# Films that contain copper: calculated mean nearest-neighbour distance and surface energy

This table contains 14 films that contain copper. Their mean nearest-neighbour distance and surface energy were computed in the unnamed code with PBE.

| crystal | crystal structure | film | mean nearest-neighbour distance (Å) | surface energy (J/m²) |
|---|---|---|---|---|
| CuPt(11-20) | R-3m | 9.6 Å | 2.61 | 1.86 |
| NiCu3Pt2(10-10) | P-3m1 | 9.3 Å | 2.53 | 1.70 |
| TiAlCu2(110) | P4mm | 6.2 Å | 2.50 | 1.54 |
| Al5Cu3Rh2(010) | Cm | 6.1 Å | 2.48 | 1.50 |
| Cu3Pt(111) | Cu3Au type | 6.5 Å | 2.60 | 1.41 |
| AlCu3(001) | Pmmn | 4.6 Å | 2.51 | 1.25 |
| AlGaCu2O4(11-20) | P-3m1 | 7.4 Å | 1.86 | 1.04 |
| Al4Cu3(100) | C2/m | 13.0 Å | 2.59 | 1.02 |
| MnCuAs(010) | Pnma | 3.7 Å | 2.47 | 0.82 |
| Ca3Cu2Cl2O4(101) | I4/mmm | 11.4 Å | 2.22 | 0.73 |
| CuO(101) | P4_2/mmc | 12.8 Å | 1.91 | 0.60 |
| Cu2P2O7(110) | C2/m | 10.4 Å | 1.61 | 0.31 |
| GaCuS2(100) | Pmn2_1 | 3.8 Å | 2.22 | 0.23 |
| Cu2GeSe3(010) | Imm2 | 17.8 Å | 2.39 | 0.23 |

The mean nearest-neighbour distance ranges from 1.61 Å for Cu2P2O7(110) to 2.61 Å for CuPt(11-20). Crystals with a higher surface energy tend to have a larger mean nearest-neighbour distance as well. One exception is given by Al5Cu3Rh2(010), whose surface energy (1.50 J/m²) is higher than that of Al4Cu3(100) (1.02 J/m²) while its mean nearest-neighbour distance (2.48 Å) is smaller than that of Al4Cu3(100) (2.59 Å). The surface energy of AlGaCu2O4(11-20), 1.04 J/m², is close to that of Al4Cu3(100), 1.02 J/m². The mean nearest-neighbour distance, however, is 1.86 Å for AlGaCu2O4(11-20) and 2.59 Å for Al4Cu3(100).